# Crystals of space group Ima2 that contain germanium compared by lattice parameter a and net spin moment per atom

The table below lists the calculated lattice parameter a and net spin moment per atom of 12 crystals of space group Ima2 that contain germanium. All values were obtained with PBE in VASP 6.6.1.

```
crystal      a (Å)  net moment per atom (μB)
MnRhGe       7.134                     1.282
TiMnGe       7.275                     0.422
MnCrGe       7.129                     0.238
V3Os3Si2Ge   7.168                     0.200
VRuGe        7.123                     0.195
TiFeGe       7.087                     0.036
V3Mn3Si2Ge   6.812                     0.031
CrRhGe       7.190                     0.000
Ti3Fe2RuGe3  7.095                     0.000
Nb3CoRu2Ge3  7.367                     0.000
Nb2VRe3Ge3   7.097                     0.000
NbFeGe       7.148                     0.000
```

The lattice parameter a does not follow the net spin moment per atom in any evident way for this set of crystals. Crystals that contain vanadium, of which there are 4, show a mean lattice parameter a of 7.050 Å, while the other crystals average 7.178 Å. Among these crystals, Nb3CoRu2Ge3 has the largest lattice parameter a (7.367 Å), while V3Mn3Si2Ge has the smallest (6.812 Å).

It should be kept in mind that these calculations do not establish whether each crystal can actually be made. Some are known only as computed structures.